For 18 crystals of the NiAs type, the table gives mean nearest-neighbour distance, density of states near the Fermi level and Fermi velocity. The values come from PBE calculations that I run in CP2K 2026.2. The column with the mean atomic mass needs no calculation beyond the formula.

| crystal | mean nearest-neighbour distance (Å) | DOS within 0.2 eV of the Fermi level (states/eV per atom) | mean atomic mass (u) | mean Fermi velocity (×10⁵ m/s) |
|---|---|---|---|---|
| BP | 2.180 | 0.269 | 20.9 | 10.539 |
| ZrC | 2.361 | 0.288 | 51.6 | 7.040 |
| InBi | 3.188 | 0.642 | 161.9 | 7.881 |
| WC | 2.208 | 0.288 | 97.9 | 4.057 |
| InAs | 2.899 | 0.436 | 94.9 | 7.455 |
| PtSi | 2.537 | 0.371 | 111.6 | 8.560 |
| MnAs | 2.565 | 0.555 | 64.9 | 4.461 |
| NbP | 2.545 | 0.657 | 61.9 | 3.667 |
| AlAs | 2.654 | 0.202 | 51.0 | 6.899 |
| IrSn | 2.744 | 0.454 | 155.5 | 6.894 |
| ZnTe | 2.909 | 0.284 | 96.5 | 4.991 |
| MoC | 2.206 | 0.387 | 54.0 | 3.736 |
| GaAs | 2.714 | 0.447 | 72.3 | 7.980 |
| CrP | 2.326 | 0.642 | 41.5 | 3.336 |
| CoSi | 2.319 | 0.521 | 43.5 | 5.239 |
| BAs | 2.331 | 0.325 | 42.9 | 11.197 |
| AlP | 2.532 | 0.161 | 29.0 | 5.969 |
| LiAu | 2.691 | 0.254 | 102.0 | 8.257 |

As a rule, though not a strict one, a crystal with a higher mean atomic mass also has a larger mean nearest-neighbour distance. Compare WC with AlAs. The mean atomic mass is 97.9 u for WC and 51.0 u for AlAs. The mean nearest-neighbour distance is 2.208 Å and 2.654 Å. So WC has the higher mean atomic mass and yet the smaller mean nearest-neighbour distance.

Another exception comes from MoC and AlP. The mean atomic mass of MoC is higher, at 54.0 u compared with 29.0 u for AlP, but MoC still shows a mean nearest-neighbour distance of 2.206 Å, which is smaller than the 2.532 Å of AlP. With one element going down a group (BAs 2.331 Å, AlAs 2.654 Å, GaAs 2.714 Å, InAs 2.899 Å), the mean nearest-neighbour distance rises step by step. The mean atomic mass hardly separates WC (97.9 u) from ZnTe (96.5 u), while the mean nearest-neighbour distance does: 2.208 Å for WC, 2.909 Å for ZnTe. BP has the smallest mean nearest-neighbour distance, 2.180 Å, and InBi the largest, 3.188 Å.